## Computed densities of states near the Fermi level for crystals of space group Fmmm that contain molybdenum

The table lists the densities of states near the Fermi level of 7 crystals of space group Fmmm that contain molybdenum, calculated with PBE in FLEUR. The mean atomic mass listed in the table is obtained from the formula and does not depend on the calculations.

```
crystal  DOS within 0.2 eV of the Fermi level (states/eV per atom)  mean atomic mass (u)
W2Mo                                                           0.5                   155
TaMo4                                                          0.5                   113
NbMo4                                                          0.5                    95
VMo4                                                           0.6                    87
FeMo2                                                          0.7                    83
TiMo4                                                          0.8                    86
TiMo2                                                          1.1                    80
```

A higher mean atomic mass is, for most entries, accompanied by a lower density of states near the Fermi level. TiMo4 and FeMo2 run counter to this tendency. With 86 u, TiMo4 has a higher mean atomic mass than FeMo2 with 83 u, but a higher density of states near the Fermi level: 0.8 states/eV per atom compared with 0.7 states/eV per atom.